Computed change in volume per atom and distance to the site's neighbours of tin-doped crystals

The table lists 13 tin-doped crystals together with their change in volume per atom and distance to the site's neighbours. All values were calculated with PET-MAD-S 1.6 in UPET.

```
crystal     crystal structure                      defect  change in volume (%)  mean distance to neighbours (Å)
Zr2TaNb5N5               Pmm2  Sn-doped, cell of 26 atoms                 1.193                            2.297
CdS                  wurtzite  Sn-doped, cell of 48 atoms                 0.893                            2.745
Zr2Hf3N5                 R-3m  Sn-doped, cell of 30 atoms                 1.599                            2.359
HfTa2AlC2               P-6m2  Sn-doped, cell of 36 atoms                 1.267                            3.063
LiCuOs2O6                 R32  Sn-doped, cell of 40 atoms                 1.844                            2.055
In2O3                    R-3c  Sn-doped, cell of 40 atoms                -0.290                            2.103
In2Pt8As               P4/mmm  Sn-doped, cell of 44 atoms                 0.029                            2.842
In4SbAs2P                P3m1  Sn-doped, cell of 32 atoms                 1.899                            2.735
Sr2InPd2                 C2/c  Sn-doped, cell of 30 atoms                -0.159                            2.771
YInN2                  P4/nmm  Sn-doped, cell of 32 atoms                -0.023                            2.286
Al2Ga3InN6               P3m1  Sn-doped, cell of 36 atoms                 1.657                            2.067
MgCuSi                  P-62m  Sn-doped, cell of 27 atoms                 2.742                            2.751
GaInSb2                   R3m  Sn-doped, cell of 28 atoms                 0.415                            2.818
```

The distance to the site's neighbours and the change in volume per atom show no clear relation in this table.